## Crystals of space group P-6 that contain phosphorus: lattice parameter c and density of states near the Fermi level

We calculated lattice parameter c and density of states near the Fermi level for 13 crystals of space group P-6 that contain phosphorus with PBEsol, using VASP 6.6.1, and put the results in the table below.

```
crystal      c (Å)  DOS within 0.2 eV of the Fermi level (states/eV per atom)
Zn3Ag3AsP2   3.756                                                      0.291
TaWMoP3      3.208                                                      0.322
Cd3Ag3AsP2   3.980                                                      0.323
Ta2NbP3      3.213                                                      0.396
TaNbMoP3     3.262                                                      0.421
Hf3Ru3BiAsP  3.892                                                      0.452
TaVMoP3      3.203                                                      0.474
Ta2VP3       3.108                                                      0.483
Mn3Co3AsP2   3.409                                                      0.577
Mn3Ni3AsP2   3.424                                                      0.631
Mn3Ru3AsP2   3.459                                                      0.645
Ni6As2P      3.441                                                      0.651
Mn3Pd3AsP2   3.584                                                      0.740
```

Between lattice parameter c and density of states near the Fermi level there's no clear relation in this table. Take the 4 crystals that contain manganese: mean density of states near the Fermi level 0.648 states/eV per atom. The others: mean density of states near the Fermi level 0.424 states/eV per atom. The range of density of states near the Fermi level runs from 0.291 states/eV per atom for Zn3Ag3AsP2 up to 0.740 states/eV per atom for Mn3Pd3AsP2. These calculations don't show which of the crystals can be made. A few of them are known only on paper.